The table below collects the mean nearest-neighbour distance and density for 14 crystals that contain oxygen, computed with CHGNet 0.3.0 in the chgnet package. Keep in mind that the mean atomic mass is not an output of the calculations, because the formula fixes it.

\begin{tabular}{lrrrr}
\hline
crystal & structure & mean atomic mass (u) & mean nearest-neighbour distance (Å) & density (g/cm³) \\
\hline
HfRuPb2O6 & I4/m & 79.0 & 2.149 & 9.787 \\
HfSnO4 & P4/mmm & 60.2 & 2.208 & 8.991 \\
Bi3SbPClO4 & Cm & 87.9 & 2.323 & 7.347 \\
MgCdW2O8 & P2 & 52.7 & 1.934 & 7.048 \\
GaInO3 & R3c & 46.5 & 1.997 & 6.747 \\
La2TiCdO6 & Fm-3m & 53.4 & 2.144 & 6.489 \\
SiSn3O8 & C2/m & 42.7 & 1.918 & 6.259 \\
TaNb2VO8 & P-1 & 45.5 & 2.022 & 6.213 \\
Ba2SiO4 & I4/mmm & 52.4 & 2.100 & 5.944 \\
MgGa2O4 & spinel & 32.5 & 2.002 & 5.006 \\
WGeO5 & I4mm & 48.1 & 1.829 & 4.803 \\
MgZnO2 & Pmc2\_1 & 30.4 & 1.994 & 4.095 \\
HfSiO4 & F-43m & 45.1 & 1.682 & 3.214 \\
MgSO & R3m & 24.1 & 1.842 & 2.803 \\
\hline
\end{tabular}

Nothing in the table has a density above that of HfRuPb2O6, 9.787 g/cm³, or below that of MgSO, 2.803 g/cm³. Broadly, crystals with a higher mean atomic mass also have a higher density, though not every pair follows this.

One exception is WGeO5 against SiSn3O8: WGeO5 has the higher mean atomic mass (48.1 u against 42.7 u), yet its density is lower, 4.803 g/cm³ against 6.259 g/cm³. The heavier atoms of WGeO5 would push its density up, but they take up more room, 16.62 Å³ per atom against 11.32 Å³ for SiSn3O8. Density is mean atomic mass over volume per atom, so WGeO5 ends up less dense. In mean atomic mass, TaNb2VO8 and HfSiO4 are almost level, 45.5 u against 45.1 u. In density they are clearly apart, 6.213 g/cm³ against 3.214 g/cm³. Here's one grouping: 4 crystals that contain magnesium, with a mean density of 4.738 g/cm³, and the others, with a mean of 6.579 g/cm³.